**Young's modulus, Debye temperature, density and elastic constant C33 of crystals of four elements**

Here 8 crystals of four elements are set side by side by their Young's modulus, Debye temperature, density and elastic constant C33. Every value was computed with SevenNet-0 using SevenNet.

```
crystal             Young's modulus (GPa)  elastic Debye temperature (K)  density (g/cm³)  C33 (GPa)
NbCo3Rh3W (P-4m2)                     139                          291.4            11.74     289.99
TiTaNbC3 (P-3m1)                      341                          571.0             9.03     404.49
SrHf2PbO6 (P4/mmm)                    223                          433.2             8.70     322.76
Li2TaSbO6 (R-3)                       221                          561.7             6.32     249.53
LuScPCl (R3m)                          59                          242.8             6.01      44.17
BaSr2Nb3O9 (P-3m1)                    185                          480.1             5.86     242.60
Co2NiRuSi8 (R3m)                       39                          229.1             5.13     199.23
Zn3CdSeS3 (R3m)                        62                          270.3             4.47     103.47
```

Zn3CdSeS3 has the lowest density in the table (4.47 g/cm³), and NbCo3Rh3W the highest (11.74 g/cm³). In most cases, the crystals with the higher elastic constant C33 are also the ones with the higher density. Co2NiRuSi8 and LuScPCl go against the tendency: Co2NiRuSi8 has the higher elastic constant C33 of the two (199.23 GPa against 44.17 GPa), while its density is lower (5.13 g/cm³ against 6.01 g/cm³). A mean density of 8.88 g/cm³ for the 3 crystals that contain niobium stands against 6.13 g/cm³ for all the others.